## Point defects in crystals that contain germanium: outward shift of the neighbours and gap between filled and empty levels

We ran PBEsol in VASP on 8 point defects in crystals that contain germanium. What came out is the outward shift of the neighbours and gap between filled and empty levels you see in the table.

```
crystal    crystal structure                                                             defect  mean outward shift of neighbours (Å)  gap between filled and empty levels (eV)
Si3Ge3N8                 P-6                                 N-on-Ge antisite, cell of 28 atoms                                 -0.20                                      0.13
Si2GeN4                   Pm                  Ge-on-Si antisite (site 2 of 4), cell of 28 atoms                                  0.07                                      3.59
Ge3N4                 P6_3/m                          N vacancy (site 1 of 2), cell of 27 atoms                                 -0.11                                      0.00
Si5GeN8                F-43m                         N vacancy (next to 4 Si), cell of 27 atoms                                  0.01                                      0.00
SiGe                    P3m1                  Ge-on-Si antisite (site 4 of 4), cell of 32 atoms                                  0.03                                      0.14
Co4Si3Ge                  R3  Si-on-Co antisite (next to 6 Co, 1 Ge and 6 Si), cell of 32 atoms                                  0.02                                      0.00
Mg4SiGeO8               P3m1                  Si-on-Mg antisite (site 1 of 2), cell of 28 atoms                                  0.12                                      1.03
Ru4Si3Ge                  R3                                       Si vacancy, cell of 31 atoms                                 -0.04                                      0.00
```

Put the outward shift of the neighbours next to the gap between filled and empty levels. Mostly, when one goes up, so does the other. The trend isn't perfect. Compare the N vacancy in Si5GeN8 with the N-on-Ge antisite in Si3Ge3N8. Outward shift of the neighbours: 0.01 Å and -0.20 Å. Gap between filled and empty levels: 0.00 eV and 0.13 eV. So the N vacancy in Si5GeN8 has the larger outward shift of the neighbours, but its gap between filled and empty levels is smaller.